### Calculated bulk modulus and Young's modulus of crystals of three elements

The table below collects the calculated bulk modulus and Young's modulus of 20 crystals of three elements, obtained with MACE-MPA-0 in MACE.

| crystal | structure | bulk modulus (GPa) | Young's modulus (GPa) |
|---|---|---|---|
| NbWSi4 | Cmmm | 248 | 403.2 |
| CoPdSi2 | Pmn2_1 | 172 | 186.2 |
| SrGe6N8 | Imm2 | 82 | 119.5 |
| In2SeS | Pmn2_1 | 20 | 28.6 |
| SrCaCd2 | Heusler | 26 | 40.0 |
| MgTiS3 | P1 | 37 | 65.9 |
| Ti2PdPt | Pmm2 | 168 | 110.7 |
| Co3Au3Ru2 | P4mm | 165 | 142.4 |
| GaInO3 | C2/m | 124 | 142.0 |
| Zr3Hf2Se10 | R-3m | 84 | 110.7 |
| NiCuSn | I4mm | 117 | 95.6 |
| MgCO3 | R-3c | 107 | 152.4 |
| LiCu7O4 | C2/m | 102 | 34.1 |
| BaSrGa4 | Pmmm | 36 | 64.4 |
| Zn2TeSe | P2 | 58 | 69.3 |
| Zr3GeO8 | P2/m | 191 | 219.1 |
| Cu6PbSb | P4/mmm | 93 | 65.2 |
| ZnNi3Ru2 | P4/mmm | 211 | 256.3 |
| Mg3CO | Cmme | 78 | 143.1 |
| Ta3Nb3Al4 | Amm2 | 204 | 251.8 |

Across the table, the Young's modulus is highest for NbWSi4 (403.2 GPa) and lowest for In2SeS (28.6 GPa). Crystals with a higher bulk modulus mostly have a higher Young's modulus as well. An exception appears with NiCuSn and Mg3CO. Although NiCuSn has the higher bulk modulus (117 GPa against 78 GPa), its Young's modulus of 95.6 GPa is lower than the 143.1 GPa of Mg3CO. LiCu7O4 and Zn2TeSe likewise run against the tendency, since LiCu7O4 combines a higher bulk modulus (102 GPa versus 58 GPa for Zn2TeSe) with a Young's modulus of 34.1 GPa, which is lower than the 69.3 GPa found for Zn2TeSe. Splitting the table, the 3 crystals that contain copper average 65.0 GPa in Young's modulus, and the rest 147.4 GPa.